This section reports calculated Debye temperature, Young's modulus, longitudinal speed of sound and density for 10 crystals that contain tin. All values come from PET-OMAD-S calculations carried out in UPET 0.3.1.

| crystal | structure | elastic Debye temperature (K) | Young's modulus (GPa) | longitudinal speed of sound (km/s) | density (g/cm³) |
|---|---|---|---|---|---|
| SiSn | Pmma | 260.86 | 66 | 4.48 | 4.57 |
| GeSn2Pb2 | Imm2 | 147.52 | 38 | 2.86 | 6.92 |
| Mg2Cu2SnSb | P-4m2 | 314.25 | 98 | 4.51 | 5.95 |
| SnPb3Te4 | Pm-3m | 168.99 | 54 | 3.02 | 7.90 |
| Cs2HgSnTe4 | I-42m | 117.36 | 22 | 2.11 | 6.03 |
| Sr6SnPbO2 | Fm-3m | 281.66 | 86 | 4.13 | 5.52 |
| Si3SnC4 | P-43m | 824.09 | 347 | 9.24 | 4.50 |
| Cu2ZnSnSe4 | I-42m | 241.47 | 64 | 4.07 | 5.75 |
| In3Au2Sn | R3m | 129.46 | 34 | 2.89 | 10.04 |
| Ba2GeSn5 | Amm2 | 172.78 | 44 | 2.90 | 6.57 |

As a rule, though not without exceptions, the crystals with a higher Debye temperature are those with a lower density. An exception is SnPb3Te4 compared with Cs2HgSnTe4: although the Debye temperature of SnPb3Te4 is higher (168.99 K against 117.36 K), its density is higher (7.90 g/cm³ against 6.03 g/cm³). At 10.04 g/cm³, the density of In3Au2Sn exceeds that of every other entry, and at 4.50 g/cm³, the density of Si3SnC4 is below all the rest.